In this experiment the density and volume per atom of 14 crystals that contain magnesium were computed with MACE-MPA-0+D3(BJ), and MACE was used for all runs. The table collects the results.

| crystal | structure | density (g/cm³) | volume per atom (Å³) |
|---|---|---|---|
| Mg2AsCl | P3m1 | 2.90 | 22.74 |
| MgAl2SiO6 | P-6m2 | 3.46 | 9.70 |
| MgSiSb2 | Pna2_1 | 4.11 | 29.91 |
| MgZnO2 | Pm | 4.22 | 11.98 |
| Mg4I5Br3 | Cm | 4.23 | 31.80 |
| MgAl2SnO6 | P-3m1 | 4.36 | 11.15 |
| MgCdSe2 | R3m | 4.45 | 27.48 |
| MgAl3GaCdO8 | R3m | 4.76 | 10.34 |
| Mg3Zn4CdO8 | Pm | 4.77 | 12.50 |
| MgZnCd2Se4 | Pc | 4.91 | 26.64 |
| Mg2Zn3CdO6 | Cm | 4.94 | 12.69 |
| Mg4Zn3O7 | R-3m | 5.00 | 9.62 |
| Mg2CdSn5O8 | Pm | 5.36 | 17.10 |
| MgZnIn4O8 | F-43m | 6.22 | 12.92 |

No crystal here exceeds MgZnIn4O8 in density, which reaches 6.22 g/cm³, and none falls below Mg2AsCl, which comes to 2.90 g/cm³. For this set of crystals, knowing the volume per atom says little about the density. In these units the relation is simple. The density in g/cm³ equals 1.6605 times the mean atomic mass in u divided by the volume per atom in Å³.